Screening of crystals that contain indium by density, formation energy, maximum zone-centre phonon frequency without LO shift and volume per atom

We ran SevenNet-l3i5 calculations in SevenNet 0.13.0 for 15 crystals that contain indium. The table gives the resulting density, formation energy, maximum zone-centre phonon frequency without LO shift and volume per atom for each of them.

```
crystal     structure  density (g/cm³)  formation energy (eV/atom)  max. phonon at Γ, no LO shift (cm⁻¹)  volume per atom (Å³)
InBSeF4         F-43m            4.411                       -1.94                                984.32                15.089
Sc5In2N7         C2/m            5.472                       -1.30                                618.81                11.975
AlInCu3O6         R3m            5.528                       -1.23                                566.96                11.699
GaInCu2O4       P-3m1            6.122                       -1.20                                692.45                12.736
ScGa2InS6       P-3m1            3.820                       -0.80                                345.60                21.370
LiIn3P2Te2      P-4m2            4.627                       -0.44                                322.90                29.990
AlGaInP3         Imm2            3.720                       -0.42                                392.24                22.651
Ga4InN5          Imm2            6.135                       -0.36                                639.29                12.552
InPd6BBi          P-6           11.146                       -0.28                                395.58                16.108
In8As3P5           Pm            4.874                       -0.23                                321.13                27.645
In2PdSn          P3m1            7.823                       -0.19                                157.86                24.132
InAu2        P6_3/mmc           14.313                       -0.13                                134.60                19.675
InTlP2            R3m            5.825                        0.00                                314.69                27.163
GaIn4As4N        I4mm            6.420                        0.09                                514.56                21.798
In2CoSn          P3m1            7.768                        0.15                                225.62                21.765
```

At the top of the range, the formation energy of In2CoSn is highest, at 0.15 eV/atom. At the bottom sits InBSeF4, with -1.94 eV/atom. On the whole, the maximum zone-centre phonon frequency without LO shift and the formation energy run against each other: where the maximum zone-centre phonon frequency without LO shift is higher, the formation energy tends to be lower. Not every crystal fits, though. GaIn4As4N has a maximum zone-centre phonon frequency without LO shift of 514.56 cm⁻¹ against 322.90 cm⁻¹ for LiIn3P2Te2, but its formation energy, at 0.09 eV/atom, is higher than the -0.44 eV/atom of LiIn3P2Te2.